**Crystals of three elements: density, maximum zone-centre phonon frequency without LO shift, shear modulus and bulk modulus**

The table lists the density, maximum zone-centre phonon frequency without LO shift, shear modulus and bulk modulus of 10 crystals of three elements, calculated with PET-OMat-S in UPET.

```
crystal      structure  density (g/cm³)  max. phonon at Γ, no LO shift (cm⁻¹)  shear modulus (GPa)  bulk modulus (GPa)
Pt2WMo          P4/mmm             18.0                                 206.6                  138              270.19
NiCuPt    half-Heusler             11.9                                 259.0                    4              149.06
ZnInPt            Imma             11.6                                 253.8                   30              102.88
CuAuSn8           C222              7.9                                 150.1                   11               47.12
NbVC              P2/m              6.8                                 715.0                   95              204.99
In8AsN7           Fmm2              6.5                                 516.5                   47              104.32
Ti2CrN3           Immm              5.6                                 578.8                  132              241.04
Si5Sn2Pb          Cmm2              4.6                                 411.4                   30               56.64
Al6CuRu          P-6m2              4.4                                 371.2                   27              112.46
Mg14ZnIn          Amm2              2.4                                 256.7                   17               34.34
```

Pt2WMo has the highest bulk modulus, at 270.19 GPa. Mg14ZnIn has the lowest, at 34.34 GPa. Crystals with a higher bulk modulus mostly have a higher shear modulus as well.

An exception appears with NiCuPt, whose bulk modulus of 149.06 GPa exceeds that of Si5Sn2Pb (56.64 GPa). Its shear modulus, 4 GPa, is nevertheless lower than that of Si5Sn2Pb, 30 GPa. Among the 3 crystals that contain indium, the bulk modulus averages 80.51 GPa. The other crystals average 154.50 GPa.